Calculated density of states near the Fermi level, net spin moment per atom and work function are given for 10 films with (111) faces. The calculations used PBEsol and were run in VASP. Geometry relaxation had been carried out with PBE and was not repeated here.

```
crystal         crystal structure                     film  DOS within 0.2 eV of the Fermi level (states/eV per atom)  net moment per atom (μB)  work function (eV)
Zr2Ir3Ru3(111)                  –   9 Å, Ru at the surface                                                       1.22                      0.00                 4.5
Co2WSi3(111)                    –   12 Å, W at the surface                                                       0.51                      0.06                 4.4
Ti3Ag(111)             Cu3Au type                    9.5 Å                                                       1.70                      0.15                 4.2
Ta9Fe2(111)                     –  10 Å, Fe at the surface                                                       1.45                      0.25                 4.3
MnBe3B2(111)                    –  11 Å, Mn at the surface                                                       0.55                      0.49                 3.9
Co(111)                       fcc                   10.2 Å                                                       1.17                      1.67                 5.1
Fe3Ge(111)             Cu3Au type                   10.5 Å                                                       0.64                      1.67                 4.7
Fe3Pd(111)             Cu3Au type                    4.3 Å                                                       1.42                      2.25                 4.7
Fe3Pt(111)             Cu3Au type                    4.3 Å                                                       1.27                      2.34                 4.9
Fe(111)                       bcc                    4.1 Å                                                       1.03                      2.70                 4.0
```

The largest net spin moment per atom in the table belongs to Fe(111) (2.70 μB), the smallest to Zr2Ir3Ru3(111) (0.00 μB). Sorting the crystals by work function gives no systematic ordering of the net spin moment per atom. Averaged over the 5 crystals that contain iron, the net spin moment per atom is 1.84 μB, against 0.47 μB for the remaining crystals.